The table lists the formation energy and volume per atom of 10 crystals that contain bromine, calculated with SCAN in VASP.

| crystal | structure | formation energy (eV/atom) | volume per atom (Å³) |
|---|---|---|---|
| Mg2SnPBr3 | P4/mmm | -0.969 | 25.492 |
| Mg4AsBr3Cl2 | P-62m | -1.536 | 26.208 |
| CsPbI2Br | P4/mmm | -1.358 | 46.987 |
| ScV2BrN2 | P-6m2 | -1.056 | 12.968 |
| Cs2Pb2I5Br | I4/mmm | -1.316 | 48.542 |
| Cs2Pb2IBr5 | I4/mmm | -1.510 | 42.551 |
| Cs3RbBr4 | Im-3m | -2.095 | 38.840 |
| CaMgSnPBr3 | Pmmm | -1.239 | 27.548 |
| Mg4AsBr5 | P-62m | -1.427 | 28.567 |
| CaHBr | P6_3/mmc | -1.526 | 18.998 |

The volume per atom ranges from 12.968 Å³ for ScV2BrN2 to 48.542 Å³ for Cs2Pb2I5Br. Sorting by volume per atom gives no consistent order in formation energy. Crystals that contain caesium, 4 in number, show a mean volume per atom of 44.230 Å³, while the others show 23.297 Å³. Some of these crystals exist only on paper. Calculations of this kind do not show which of them can be made.